# Calculated density of states near the Fermi level, mean nearest-neighbour distance and density of crystals of four elements

For 10 crystals of four elements we calculated the density of states near the Fermi level, mean nearest-neighbour distance and density with rev-vdW-DF2, running CP2K 2026.2, and the results are summarised below. The mean atomic mass column is derived from the formula and is not a result of the runs.

```
crystal            DOS within 0.2 eV of the Fermi level (states/eV per atom)  mean nearest-neighbour distance (Å)  mean atomic mass (u)  density (g/cm³)
ScTaP2Cl2 (P-6m2)                                                      0.590                                 2.61                    60            5.176
NbSnSe2S2 (P3m1)                                                       0.557                                 2.62                    72            5.362
ZrTi2Si2Ge (Cmmm)                                                      0.551                                 2.62                    53            5.324
InAu2PdSn4 (P2/m)                                                      0.449                                 2.80                   136            9.080
ScTaSb2Cl2 (P2/m)                                                      0.438                                 2.64                    90            6.143
TaWSe2S2 (P3m1)                                                        0.433                                 2.51                    98            8.057
InCuAu2Sn4 (P2/m)                                                      0.428                                 2.76                   131            8.835
CuAgSnBi (P3m1)                                                        0.410                                 2.76                   125            8.841
Zr2Hf2CN3 (R-3m)                                                       0.298                                 2.26                    74           10.294
TaNbAsP (Imm2)                                                         0.153                                 2.57                    95            9.385
```

The density generally runs against the density of states near the Fermi level: where one is higher, the other is usually lower. The tendency does not hold for InAu2PdSn4 against TaWSe2S2: the density of states near the Fermi level is higher for InAu2PdSn4 (0.449 states/eV per atom against 0.433 states/eV per atom), whereas its density is higher (9.080 g/cm³ against 8.057 g/cm³). The highest density of states near the Fermi level belongs to ScTaP2Cl2 (0.590 states/eV per atom), the lowest density of states near the Fermi level to TaNbAsP (0.153 states/eV per atom). Bear in mind that some of these crystals exist only on paper, and calculations of this kind do not tell us which can be made.